Each row of the table is one of 14 crystals that contain caesium, and the columns give the volume per atom and band gap. These numbers were not measured but calculated, with r2SCAN in GPAW.

| crystal | volume per atom (Å³) | band gap (eV) |
|---|---|---|
| CsSrCl3 (cubic perovskite) | 36.395 | 5.759 |
| CsSnI2Br (Pmmm) | 44.267 | 1.813 |
| CsPbBr2Cl (P4/mmm) | 40.050 | 2.035 |
| Cs2KAgF6 (Fm-3m) | 19.521 | 0.000 |
| CsSnIBrCl (P4/mmm) | 40.983 | 0.381 |
| CsRbPtI6 (F-43m) | 42.061 | 0.643 |
| CsAsI4 (Cmmm) | 50.496 | 1.181 |
| CsGeI3 (Pnma) | 42.209 | 2.449 |
| CsCrCl3 (C2/m) | 28.415 | 0.838 |
| CsHgIBr2 (P4/mmm) | 38.190 | 0.000 |
| CsPbBr3 (Pnma) | 38.436 | 3.254 |
| Cs2NaYCl6 (Fm-3m) | 30.919 | 5.637 |
| Cs2GeF6 (Fm-3m) | 20.167 | 7.251 |
| Cs2RbBiCl6 (Fm-3m) | 38.491 | 4.400 |

The volume per atom and the band gap show no clear connection in these results. The 6 crystals that contain iodine have a mean band gap of 1.078 eV, while the rest have a mean of 3.647 eV.